For this exercise we took 11 point defects in crystals that contain oxygen and calculated their maximum gap near the Fermi level and maximum atomic spin moment with LDA, using Quantum ESPRESSO. The results are in the table. We did not relax the structures in this step. They had already been relaxed with r2SCAN.

| crystal | crystal structure | defect | max. gap near the Fermi level (eV) | max. spin moment of an atom (μB) |
|---|---|---|---|---|
| Ba2LaNbO6 | I4/m | Ba-on-La antisite, cell of 40 atoms | 3.154 | 0.130 |
| Y2TaNbO8 | C2 | Nb-on-Y antisite (site 2 of 2), cell of 24 atoms | 2.889 | 0.896 |
| ScTaO4 | P2/c | Hf-doped, cell of 24 atoms | 4.009 | 0.114 |
| SiO2 | P4_2/mnm | Re-doped, cell of 48 atoms | 2.457 | 0.408 |
| Ga2O3 | R-3c | 8.33% As | 0.624 | 0.295 |
| MgMoO4 | C2/m | In-doped, cell of 24 atoms | 3.397 | 0.138 |
| Ba2ZrSnO6 | P4/mmm | 8.33% N | 2.384 | 0.598 |
| SrHfO3 | Cmcm | 8.33% N | 2.547 | 0.578 |
| K3NbO8 | I-42m | 16.7% Ca | 2.720 | 0.223 |
| ScAlO3 | R3c | Sn-doped, cell of 40 atoms | 3.318 | 0.113 |
| Ba2H3NO6 | P-62m | K-doped, cell of 24 atoms | 2.904 | 0.055 |

As a rule, a larger maximum gap near the Fermi level went along with a smaller maximum atomic spin moment in this table. The rule was a tendency, and it had exceptions. The trend breaks for the Nb-on-Y antisite in Y2TaNbO8 and Ga2O3 with 8.33% As. Although the maximum gap near the Fermi level of the Nb-on-Y antisite in Y2TaNbO8 is larger (2.889 eV, compared with 0.624 eV for Ga2O3 with 8.33% As), the maximum atomic spin moment of the Nb-on-Y antisite in Y2TaNbO8 is larger (0.896 μB, compared with 0.295 μB). The maximum gap near the Fermi level alone did not fix the maximum atomic spin moment. For example, the Nb-on-Y antisite in Y2TaNbO8 (2.889 eV) and K-doped Ba2H3NO6 (2.904 eV) were very close in maximum gap near the Fermi level, but their maximum atomic spin moment values, 0.896 μB and 0.055 μB, were clearly apart. The maximum atomic spin moment was largest for the Nb-on-Y antisite in Y2TaNbO8 at 0.896 μB and smallest for K-doped Ba2H3NO6 at 0.055 μB.